**The band gap and volume per atom of crystals of three elements**

This table brings together 7 crystals of three elements and their band gap and volume per atom. The numbers come from revPBE+D3(BJ) calculations run in CP2K. The mean atomic mass is fixed by the formula, so it is not a calculated result like the rest.

| crystal | band gap (eV) | mean atomic mass (u) | volume per atom (Å³) |
|---|---|---|---|
| Ga3AlAs4 (Amm2) | 0.83 | 67.0 | 22.585 |
| Li3InSe2 (Cmme) | 0.00 | 48.9 | 29.600 |
| CaPbO2 (Pmma) | 1.02 | 69.8 | 16.144 |
| CsAuI3 (I4/mmm) | 0.36 | 142.1 | 41.620 |
| Cd4Se3S (P-43m) | 0.80 | 89.8 | 27.474 |
| Al3AsP2 (P3m1) | 1.40 | 36.3 | 20.512 |
| Cd2TeSe (R-3m) | 0.00 | 107.8 | 24.500 |

If we split the table, the 3 crystals that contain selenium come to a mean band gap of 0.27 eV, against 0.90 eV for all others. If you sort the crystals by volume per atom, the band gap generally falls as you go, if not at every single step. CsAuI3 goes against this: its volume per atom is larger than that of Cd2TeSe (41.620 Å³ against 24.500 Å³), yet its band gap is larger (0.36 eV against 0.00 eV).